Band gap and ionisation energy of films with (11-20) faces that contain carbon

The band gap and ionisation energy below are computed values. We got them with r2SCAN+rVV10 in VASP, for 8 films with (11-20) faces that contain carbon. One thing to know: the crystal structures came from an earlier relaxation with PBEsol.

| crystal | crystal structure | film | band gap (eV) | ionisation energy (eV) |
|---|---|---|---|---|
| KCaCO3F(11-20) | – | 8 Å, O at the surface | 4.56 | 6.08 |
| K3Ca3C3S2O7F3(11-20) | – | 8 Å, S at the surface | 3.91 | 5.80 |
| K3Ca3Se2C3O7F3(11-20) | – | 8 Å, Se at the surface | 3.26 | 5.31 |
| SnC(11-20) | wurtzite | 7.1 Å, H-capped | 2.89 | 4.95 |
| Al2CO(11-20) | P-6m2 | 3.5 Å | 2.47 | 5.69 |
| Sc2CS(11-20) | P3m1 | 5.6 Å | 1.27 | 3.61 |
| Si6SnC(11-20) | R3m | 3.7 Å | 0.21 | 4.82 |
| MoSi3C4(11-20) | P3m1 | 6.2 Å | 0.18 | 5.06 |

- Put the ionisation energy next to the band gap. Mostly, when one goes up, so does the other.
- Here's an exception. The ionisation energy of MoSi3C4(11-20), 5.06 eV, is higher than the 3.61 eV of Sc2CS(11-20). Even so, the band gap of MoSi3C4(11-20) is smaller: 0.18 eV, where Sc2CS(11-20) has 1.27 eV.
- Now group them. Crystals that contain potassium: 3 of them, mean band gap 3.91 eV. All the others: mean band gap 1.40 eV.
- For the band gap, the two ends are KCaCO3F(11-20) at 4.56 eV and MoSi3C4(11-20) at 0.18 eV.